**Calculated maximum zone-centre phonon frequency without LO shift, Debye temperature and density of crystals of space group Pm that contain nitrogen**

For 11 crystals of space group Pm that contain nitrogen, the maximum zone-centre phonon frequency without LO shift, Debye temperature and density were computed with PET-OMat-S using UPET 0.3.1, and the results are collected in the following table.

| crystal | max. phonon at Γ, no LO shift (cm⁻¹) | elastic Debye temperature (K) | density (g/cm³) |
|---|---|---|---|
| AlGa5As5N | 483 | 345.2 | 5.002 |
| Al3GaP2N2 | 621 | 600.2 | 3.288 |
| ScAlGa2N4 | 686 | 604.1 | 4.561 |
| CrW3CN3 | 724 | 526.5 | 13.691 |
| ZrZnAl2N4 | 738 | 581.5 | 4.513 |
| Al3BP2N2 | 830 | 722.5 | 2.840 |
| Si4GePbN8 | 972 | 561.1 | 4.957 |
| AlGaB2N4 | 1028 | 888.6 | 4.218 |
| Si4GeSnN8 | 1046 | 645.5 | 4.148 |
| AlInB2N4 | 1135 | 642.1 | 4.350 |
| Y4Sc2InBN8 | 1652 | 444.9 | 5.012 |

- In general, the Debye temperature is lower where the density is higher.
- This does not hold for CrW3CN3 compared with AlGa5As5N. With a higher density, 13.691 g/cm³ versus 5.002 g/cm³, CrW3CN3 nonetheless has a higher Debye temperature, 526.5 K versus 345.2 K.
- AlGaB2N4 and Si4GeSnN8 have nearly the same density (4.218 g/cm³ and 4.148 g/cm³) but clearly different Debye temperatures (888.6 K and 645.5 K).